Calculated density, band gap and mean nearest-neighbour distance for crystals that contain nitrogen

SIESTA calculations at the PBEsol+D3 level provide the density, band gap and mean nearest-neighbour distance listed here for 7 crystals that contain nitrogen. Mean atomic masses in the table follow from the formulas and are not results of the calculations.

```
crystal      structure  density (g/cm³)  band gap (eV)  mean nearest-neighbour distance (Å)  mean atomic mass (u)
In6SbAs3N2        P3m1            6.007            0.0                                 2.42                 88.62
In4As2PN            Pm            5.705            0.0                                 2.38                 81.76
Ca2MgZnI2N2       Cmm2            3.949            0.6                                 2.27                 56.46
AlIn2N3          P-3m1            7.406            1.2                                 2.20                 49.77
Ga3In2N5         I-4m2            6.530            0.6                                 2.00                 50.88
Si2GeN4         P2_1/m            3.937            3.6                                 1.75                 26.40
Si2N2O          Cmc2_1            2.850            5.3                                 1.68                 20.04
```

Averaged over the 4 crystals that contain indium, the band gap is 0.4 eV. For the rest it is 3.2 eV. In most cases, the crystals whose band gap is larger have a lower mean atomic mass.